Table 1 gives calculated values of shear modulus, Poisson's ratio and volume per atom for 13 crystals of space group P4/mmm. The calculations used PET-OMat-S and were run in UPET.

```
crystal    shear modulus (GPa)  Poisson's ratio  volume per atom (Å³)
K4SrSe2I2                    2            0.401                47.882
InPd2Sb                     13            0.438                18.928
InCuAu2                     19            0.412                17.477
Sc2Ga8Cu                    31            0.313                17.373
Mn6Cd2CN                    33            0.338                12.834
AlGeAsSe                    42            0.251                20.372
Fe9CoPt2                    61            0.336                12.596
AlCu2Mo                     73            0.306                13.331
NaVSO2                      75            0.236                13.723
Ca2TiNiO6                   86            0.241                11.130
TaIr                       100            0.330                16.134
NbCo2Ru                    114            0.282                13.047
HfVN2                      133            0.265                10.523
```

The Poisson's ratio ranges from 0.236 for NaVSO2 to 0.438 for InPd2Sb. Crystals with a higher Poisson's ratio tend to have a lower shear modulus. A counterexample is found in TaIr and AlGeAsSe. With 0.330 against 0.251, TaIr has the higher Poisson's ratio. With 100 GPa against 42 GPa, its shear modulus is still higher than that of AlGeAsSe.